## Computed distance to the site's neighbours, density of states near the Fermi level, maximum atomic spin moment and change in volume per atom of point defects in crystals that contain phosphorus

This page collects calculated values of distance to the site's neighbours, density of states near the Fermi level, maximum atomic spin moment and change in volume per atom for 6 point defects in crystals that contain phosphorus. All calculations were carried out in VASP 6.6.1 with PBE.

```
crystal    crystal structure                      defect  mean distance to neighbours (Å)  DOS within 0.4 eV of the Fermi level (states/eV per atom)  max. spin moment of an atom (μB)  change in volume (%)
Al3PN2                  P3m1  Fe-doped, cell of 36 atoms                             2.11                                                       0.13                             3.319                -0.184
Li2Fe2AsP               P4mm   C-doped, cell of 24 atoms                             1.88                                                       0.51                             0.928                -1.484
NaMnP                 P4/nmm                     12.5% S                             2.29                                                       0.59                             1.517                -0.245
CoWP                    Pnma                       25% V                             2.75                                                       0.73                             0.488                -1.562
Mn2P                   P-62m                    16.7% Se                             2.52                                                       0.84                             2.774                 2.908
Fe2P                  P4/nmm                      25% Mn                             2.31                                                       0.96                             2.828                 3.051
```

The maximum atomic spin moment is largest for Fe-doped Al3PN2 and smallest for CoWP with 25% V, with values of 3.319 μB and 0.488 μB respectively. In general, the maximum atomic spin moment rises with the change in volume per atom, though not in every case. One departure concerns Mn2P with 16.7% Se and Fe-doped Al3PN2. The change in volume per atom is 2.908 % for Mn2P with 16.7% Se and -0.184 % for Fe-doped Al3PN2, while the maximum atomic spin moment is 2.774 μB and 3.319 μB respectively, so the maximum atomic spin moment of Mn2P with 16.7% Se is smaller despite the larger change in volume per atom.